# Crystals that contain oxygen compared by minimum direct gap and effective hole mass

Each row of the table belongs to one of 13 crystals that contain oxygen and gives minimum direct gap and effective hole mass, calculated with PBE in the unnamed code.

| crystal | minimum direct gap (eV) | hole mass (mₑ) |
|---|---|---|
| Mg4As2O9 (P-3) | 1.5 | 2.4 |
| ScBiO3 (R32) | 2.3 | 0.8 |
| PbTiO3 (P4mm) | 2.9 | 0.6 |
| ZrGe3O8 (P2/m) | 1.2 | 1.6 |
| TaNbO5 (P2_1/m) | 3.0 | 2.4 |
| ZrTiPb2O6 (R3m) | 2.8 | 0.7 |
| SrLi2Nb2O7 (I4/mmm) | 2.0 | 1.7 |
| Zn6Al3GaO12 (Cm) | 1.5 | 1.2 |
| Zn6GeO7 (C2/m) | 1.6 | 1.1 |
| RbLuTi2O6 (Amm2) | 3.0 | 1.6 |
| Si3SnO8 (P2/m) | 2.8 | 1.4 |
| SiGe2SnO8 (Pmmm) | 1.3 | 1.5 |
| CaTiSO2 (P3m1) | 1.9 | 0.8 |

The effective hole mass does not follow the minimum direct gap in any clear way across these crystals.